# A worked example: change in volume per atom and distance to the site's neighbours in point defects in crystals that contain scandium

Each row of the table is one of 9 point defects in crystals that contain scandium, and the columns give the change in volume per atom and distance to the site's neighbours. These values were obtained by calculation with PBEsol in VASP.

| crystal | crystal structure | defect | change in volume (%) | mean distance to neighbours (Å) |
|---|---|---|---|---|
| Sc3AlC | Pm-3m | 25% Ga | -0.6 | 3.146 |
| YSc2N3 | Immm | O-doped, cell of 30 atoms | -0.5 | 2.340 |
| ScInN2 | R-3m | 14.3% Zr, +1.2% biaxial strain in the (0001) plane | 0.8 | 2.247 |
| YSc2AlN4 | R3m | Zr-doped, cell of 32 atoms | -1.3 | 2.246 |
| ScAl3O6 | P-3m1 | 8.33% Sn | 2.9 | 2.238 |
| Sc3Al2N5 | Immm | 20% C | 2.5 | 2.182 |
| ScAl6GaN8 | C2/m | 12.5% C | 1.7 | 2.071 |
| ScTaB4 | Pmmm | 25% P | 13.6 | 1.983 |
| ScIn2Cu3O6 | P-3m1 | Zn-doped, cell of 36 atoms | 0.9 | 1.885 |

- There is a tendency here, though not a strict law. A larger change in volume per atom generally goes with a smaller distance to the site's neighbours.
- ScAl3O6 with 8.33% Sn and Zn-doped ScIn2Cu3O6 run against this tendency. ScAl3O6 with 8.33% Sn has the larger change in volume per atom of the two (2.9 % and 0.9 %), while its distance to the site's neighbours is larger (2.238 Å and 1.885 Å).
- We can also point to O-doped YSc2N3 and Zr-doped YSc2AlN4 as an exception. The values of change in volume per atom are -0.5 % and -1.3 %, so O-doped YSc2N3 has the larger change in volume per atom. Its distance to the site's neighbours, though, is larger than that of Zr-doped YSc2AlN4, with 2.340 Å against 2.246 Å.
- For distance to the site's neighbours, the table runs from 1.885 Å for Zn-doped ScIn2Cu3O6 up to 3.146 Å for Sc3AlC with 25% Ga.